Calculated distance to the site's neighbours, maximum gap near the Fermi level and change in volume per atom for point defects in crystals that contain selenium

Using VASP 6.6.1 with PBE, we calculated the distance to the site's neighbours, maximum gap near the Fermi level and change in volume per atom for 7 point defects in crystals that contain selenium. The table shows what came out.

| crystal | crystal structure | defect | mean distance to neighbours (Å) | max. gap near the Fermi level (eV) | change in volume (%) |
|---|---|---|---|---|---|
| Mg2Pb4SeS5 | P3m1 | Au-doped, cell of 36 atoms | 2.9262 | 0.773 | -1.288 |
| NaTiCu3Se4 | P-43m | K-doped, cell of 36 atoms | 2.9075 | 1.364 | 2.419 |
| NaLiCu2Se2 | P4mm | 12.5% Br | 3.2379 | 0.226 | 15.054 |
| Zr2SeO3 | Pmm2 | Nb-doped, cell of 24 atoms | 2.0643 | 1.322 | -1.187 |
| Cd5Te3Se2 | I-4m2 | 20% Sb | 3.1098 | 0.411 | 4.557 |
| Mg3Zn3SeS5 | P3m1 | 20% P | 2.5120 | 0.941 | 0.915 |
| Na5H7Se4O18 | P-1 | S-doped, cell of 34 atoms | 1.5014 | 3.599 | -2.100 |

Crystals with a larger maximum gap near the Fermi level mostly have a smaller distance to the site's neighbours. Not every pair fits. K-doped NaTiCu3Se4 has a maximum gap near the Fermi level of 1.364 eV and Nb-doped Zr2SeO3 one of 1.322 eV, so the maximum gap near the Fermi level of K-doped NaTiCu3Se4 is larger, but the distance to the site's neighbours of K-doped NaTiCu3Se4 is larger: 2.9075 Å, compared with 2.0643 Å for Nb-doped Zr2SeO3.